# Point defects in crystals that contain boron: change in volume per atom and maximum gap near the Fermi level

We calculated the change in volume per atom and maximum gap near the Fermi level of 8 point defects in crystals that contain boron. The method was GFN1-xTB, and the program was tblite 0.8.0.

```
crystal   crystal structure                                                               defect  change in volume (%)  max. gap near the Fermi level (eV)
BN                     Fmm2  O-doped, +0.75% biaxial strain in the (010) plane, cell of 24 atoms                  −5.1                               3.661
B6PN5                  P31m                                                              16.7% C                  −2.0                               5.639
B2PN                     Cm                                            O-doped, cell of 32 atoms                  −0.6                               1.334
GaB4P2N3                R3m                                           Zn-doped, cell of 40 atoms                  −0.2                               0.821
BP              zinc blende                                            S-doped, cell of 32 atoms                   0.4                               2.195
BAs             zinc blende                                                              3.7% Te                   0.9                               1.307
B6AsP5                   Cm                                                               10% Si                   1.3                               1.738
GaB5As6                Pmm2                                           Zn-doped, cell of 24 atoms                   4.8                               0.221
```

Of all crystals here, B6PN5 with 16.7% C has the largest maximum gap near the Fermi level. Its value is 5.639 eV. The smallest maximum gap near the Fermi level belongs to Zn-doped GaB5As6, with 0.221 eV. Crystals with a larger maximum gap near the Fermi level mostly have a smaller change in volume per atom. There are exceptions. Among the departures from this tendency is B6AsP5 with 10% Si. Its maximum gap near the Fermi level of 1.738 eV exceeds the 0.821 eV of Zn-doped GaB4P2N3, whereas its change in volume per atom (1.3 %) is larger than the −0.2 % found for Zn-doped GaB4P2N3. Split the table in two. The 3 crystals that contain arsenic have a mean maximum gap near the Fermi level of 1.089 eV. The remaining ones average 2.730 eV.